### Table of density of states near the Fermi level and work function for films with (0001) faces

This table records the density of states near the Fermi level and work function calculated for 9 films with (0001) faces. GPAW was used with RPBE throughout. All crystals were taken in structures that had already been relaxed with PBE.

| crystal | crystal structure | film | DOS within 0.2 eV of the Fermi level (states/eV per atom) | work function (eV) |
|---|---|---|---|---|
| NbCo3(0001) | P6_3/mmc | 6.2 Å | 1.850 | 4.78 |
| NiIr2(0001) | – | 13 Å, Ir at the surface | 1.476 | 5.38 |
| NiRhIr(0001) | – | 13 Å, Rh at the surface | 1.470 | 4.99 |
| NiPdIr(0001) | – | 13 Å, Pd at the surface | 1.450 | 4.88 |
| FeCo2(0001) | – | 12 Å, Co at the surface | 1.240 | 4.77 |
| FeCoPt(0001) | – | 12 Å, Pt at the surface | 0.768 | 4.93 |
| GaMoSi(0001) | P3_212 | 11.0 Å | 0.670 | 3.99 |
| NbSi2(0001) | P6_222 | 4.4 Å | 0.612 | 4.22 |
| V2O3(0001) | R-3c | 9.6 Å | 0.504 | 3.13 |

The highest density of states near the Fermi level in the table, 1.850 states/eV per atom, was found for NbCo3(0001). The lowest, 0.504 states/eV per atom, was found for V2O3(0001). In most cases, a higher density of states near the Fermi level went with a larger work function. One counterexample was NbCo3(0001), whose density of states near the Fermi level of 1.850 states/eV per atom was higher than that of NiRhIr(0001), at 1.470 states/eV per atom. Its work function, 4.78 eV, was nevertheless smaller than the 4.99 eV found for NiRhIr(0001). The 3 crystals that contain nickel had a mean density of states near the Fermi level of 1.465 states/eV per atom, the others one of 0.941 states/eV per atom.